**The band gap and electron affinity of sheets that contain niobium from calculation**

The following table reports calculated values of the band gap and electron affinity for 6 sheets that contain niobium, obtained at the PBE+D3(BJ) level in the unnamed code.

```
crystal              form  band gap (eV)  electron affinity (eV)
Nb2O5            2 layers            2.8                     6.5
NaNbCl6      single layer            2.3                     5.3
NaLiNb2Br12  single layer            1.5                     5.2
NbReMoS6     single layer            1.2                     4.4
Nb2SeS3Br4       2 layers            1.2                     4.2
NbI2O            2 layers            0.8                     4.4
```

Taken together, the entries show the electron affinity growing with the band gap in most cases, so that a larger band gap mostly goes with a larger electron affinity. One departure from the trend concerns Nb2SeS3Br4 and NbI2O. Although the band gap of Nb2SeS3Br4 is larger, at 1.2 eV compared with 0.8 eV, its electron affinity is smaller, 4.2 eV against 4.4 eV.